# Films with (010) faces: calculated surface energy and mean nearest-neighbour distance

For each of 8 films with (010) faces, we calculated the surface energy and mean nearest-neighbour distance with PET-OMat-S, using UPET.

| crystal | crystal structure | film | surface energy (J/m²) | mean nearest-neighbour distance (Å) |
|---|---|---|---|---|
| Cd2SeS(010) | Pmc2_1 | 14.6 Å | 0.26 | 2.588 |
| Al3CoNi2(010) | P2_1/m | 8.0 Å | 1.66 | 2.435 |
| NiCu2Pt(010) | Cm | 7.9 Å | 1.89 | 2.505 |
| NiP(010) | Pbca | 10.3 Å | 0.79 | 2.227 |
| TiAl2CoNi2(010) | Amm2 | 4.0 Å | 1.55 | 2.297 |
| WP2(010) | Cmc2_1 | 5.6 Å | 1.17 | 2.289 |
| ZrGe(010) | Pnma | 5.9 Å | 1.43 | 2.657 |
| ZrTi3N4(010) | C2/m | 7.6 Å | 2.50 | 2.039 |

ZrTi3N4(010) and ZrGe(010) mark the lower and upper limits of the mean nearest-neighbour distance, with 2.039 Å and 2.657 Å respectively. Set against the surface energy, the mean nearest-neighbour distance of these crystals shows no evident trend.